Computed mean nearest-neighbour distance, effective electron mass and effective hole mass for crystals that contain aluminium

For 10 crystals that contain aluminium, the mean nearest-neighbour distance, effective electron mass and effective hole mass given in the table were obtained from PBEsol calculations performed with Quantum ESPRESSO.

```
crystal,mean nearest-neighbour distance (Å),electron mass (mₑ),hole mass (mₑ)
KAlSiO4 (P31c),1.830,0.484,1.89
Al3GaB2N6 (P31m),1.705,0.439,0.70
YScAl2N4 (Fmmm),2.111,0.370,0.44
Al4N3F3 (C2),1.875,0.354,1.85
Al2SbAs (Pmn2_1),2.508,0.343,0.33
Al2InP3 (P3m1),2.388,0.342,0.30
Al3Ga2As3P2 (R3m),2.403,0.333,0.22
YAl3N4 (Pm-3m),2.177,0.326,0.41
Zn2AlGa3O8 (R-3m),1.951,0.264,1.89
Al6SbAs5 (P31m),2.475,0.141,0.26
```

The mean nearest-neighbour distance is largest for Al2SbAs (2.508 Å) and smallest for Al3GaB2N6 (1.705 Å). The effective hole mass tends to decrease as the mean nearest-neighbour distance increases, so that crystals whose mean nearest-neighbour distance is larger mostly show a smaller effective hole mass. For Zn2AlGa3O8 and Al3GaB2N6 the tendency does not hold. With 1.951 Å, the mean nearest-neighbour distance of Zn2AlGa3O8 is larger than the 1.705 Å of Al3GaB2N6, yet its effective hole mass, 1.89 mₑ, is larger than 0.70 mₑ.